Here we compare 13 crystals that contain gallium. We calculate their maximum zone-centre phonon frequency without LO shift, elastic constant C12 and mean nearest-neighbour distance with GFN1-xTB, using tblite.

```
crystal	structure	max. phonon at Γ, no LO shift (cm⁻¹)	C12 (GPa)	mean nearest-neighbour distance (Å)
Al3Ga2As4N	I-4m2	387.21	37.1	2.3178
GaAlP2	R3m	371.14	45.2	2.4069
AlGa5As4P2	R3	361.62	40.5	2.4353
Ga2InAs3	P3m1	245.90	42.1	2.4821
Al2GaAs3	P3m1	348.50	44.8	2.4291
Al2GaAsP2	I-4m2	399.74	30.0	2.3973
AlGa2As3	P3m1	328.61	37.6	2.4563
Ga3In3AsP5	P3m1	360.46	49.3	2.4828
AlGa4As4P	R3m	338.96	39.1	2.4556
Al6GaP7	R3m	421.42	43.4	2.4049
GaInAsP	P3m1	319.79	46.4	2.4776
Al3Ga4As6P	I-4m2	392.36	28.0	2.4452
Ga5InAs6	R3	239.08	42.7	2.4851
```

Ga5InAs6 has the largest mean nearest-neighbour distance in the table, 2.4851 Å, and Al3Ga2As4N has the smallest mean nearest-neighbour distance, 2.3178 Å. Where the mean nearest-neighbour distance is larger, the maximum zone-centre phonon frequency without LO shift tends to be lower. The tendency fails for Ga3In3AsP5 against AlGa2As3: the mean nearest-neighbour distance of Ga3In3AsP5 is larger (2.4828 Å versus 2.4563 Å), and still its maximum zone-centre phonon frequency without LO shift is higher (360.46 cm⁻¹ versus 328.61 cm⁻¹). For Ga2InAs3 and Ga3In3AsP5, the mean nearest-neighbour distance is almost equal at 2.4821 Å and 2.4828 Å, whereas the maximum zone-centre phonon frequency without LO shift comes to 245.90 cm⁻¹ and 360.46 cm⁻¹.